### Crystals of three elements: volume per atom and minimum direct gap

Using Quantum ESPRESSO, the volume per atom and minimum direct gap were calculated at the PBE+D3 level for 11 crystals of three elements, and the values are summarised in the following table.

| crystal | structure | volume per atom (Å³) | minimum direct gap (eV) |
|---|---|---|---|
| GaAlAs2 | P3m1 | 23.2 | 0.7 |
| Zn4SeS3 | P-43m | 20.2 | 1.9 |
| LiSbO2 | P3m1 | 15.2 | 1.9 |
| GaInS2 | R3m | 24.1 | 0.9 |
| CaCd2As2 | P-3m1 | 23.8 | 0.3 |
| Al2SbAs | P3m1 | 26.3 | 0.3 |
| BiIO | P4/nmm | 25.0 | 1.8 |
| GaInSe2 | R3m | 27.3 | 0.3 |
| BiBrO | P4/nmm | 21.4 | 2.4 |
| Al2GaSb3 | P3m1 | 29.5 | 0.5 |
| ZnCO3 | R-3c | 9.6 | 4.6 |

The volume per atom broadly decreases as the minimum direct gap increases across the table. The comparison of BiIO with GaAlAs2 runs counter to this trend. Although BiIO has the larger minimum direct gap of the two (1.8 eV against 0.7 eV), its volume per atom is larger (25.0 Å³ against 23.2 Å³). Averaged over the 4 crystals that contain oxygen, the minimum direct gap is 2.7 eV. For the other crystals the mean is 0.7 eV.